This table gives calculated values of the elastic constant C11, elastic constant C13, elastic constant C44 and maximum zone-centre phonon frequency without LO shift for 17 crystals of space group P31m. All values come from PET-OMat-S calculations run in UPET.

```
crystal	C11 (GPa)	C13 (GPa)	C44 (GPa)	max. phonon at Γ, no LO shift (cm⁻¹)
AlGa2In3Sb6	70.0	19.6	18.1	274.18
AlGa2In3As6	92.3	23.4	25.6	315.96
Zn3Cd3TeSe3S2	74.8	31.0	17.1	278.89
AlGa2In3P6	118.1	31.5	32.2	399.72
Si5Sn	141.9	31.9	41.3	489.68
ZnCd5SeS5	78.1	36.3	16.7	282.91
Si5PbC6	403.3	44.7	130.8	865.32
Ga3InSb2N6	217.2	46.7	1.0	659.24
Si5SnC6	425.2	51.8	134.7	847.47
Al3Ga3As2PN3	138.7	53.2	40.8	646.23
Al2GaIn3N6	246.9	79.1	67.2	684.30
MgCd3Co2O6	132.9	80.7	23.2	527.06
Al2In3BN6	252.4	82.5	71.6	898.30
Nb5Mn5Si6	274.8	86.0	75.7	414.44
Al5GaN6	368.6	87.6	109.8	709.75
Sc2Ga3InN6	230.5	93.5	51.9	631.85
Y3Al2InN6	183.1	97.7	48.1	667.17
```

- Crystals with a higher maximum zone-centre phonon frequency without LO shift tend to have a higher elastic constant C11 as well.
- Y3Al2InN6 and Nb5Mn5Si6 go against this tendency. The maximum zone-centre phonon frequency without LO shift is 667.17 cm⁻¹ for Y3Al2InN6 and 414.44 cm⁻¹ for Nb5Mn5Si6, so it is higher for Y3Al2InN6, but the elastic constant C11 of Y3Al2InN6 is lower: 183.1 GPa compared with 274.8 GPa.
- Among the crystals in the table, 3 contain cadmium. Their mean maximum zone-centre phonon frequency without LO shift is 362.95 cm⁻¹, compared with 607.40 cm⁻¹ for all others.